Below are band gap and formation energy of 8 crystals that contain lead. We calculated them with GPAW 26.7.0 at the PBE level. Mean atomic masses were not calculated. They were taken from the formulas.

| crystal | band gap (eV) | formation energy (eV/atom) | mean atomic mass (u) |
|---|---|---|---|
| ZrPbSbN (P3m1) | 0.0 | -0.50 | 108.55 |
| Ge7SnPb4 (Cm) | 0.0 | 0.23 | 121.33 |
| Zn5Pb (R32) | 0.0 | 0.14 | 89.02 |
| Ba2Sn3PbO9 (P4/mmm) | 0.7 | -1.89 | 65.47 |
| SnPbB12 (P4/mmm) | 0.8 | 0.15 | 32.55 |
| Cd4PbSe5 (Imm2) | 1.2 | -0.57 | 105.17 |
| Zr2SnPbO6 (P4/mmm) | 2.0 | -2.38 | 60.44 |
| Sr3PbF8 (Cmmm) | 5.2 | -3.53 | 51.84 |

On the whole, the formation energy is lower in crystals whose band gap is larger. An example against the trend: SnPbB12 has a band gap of 0.8 eV, ZrPbSbN one of 0.0 eV. The formation energy of SnPbB12 is 0.15 eV/atom, which is higher than -0.50 eV/atom for ZrPbSbN.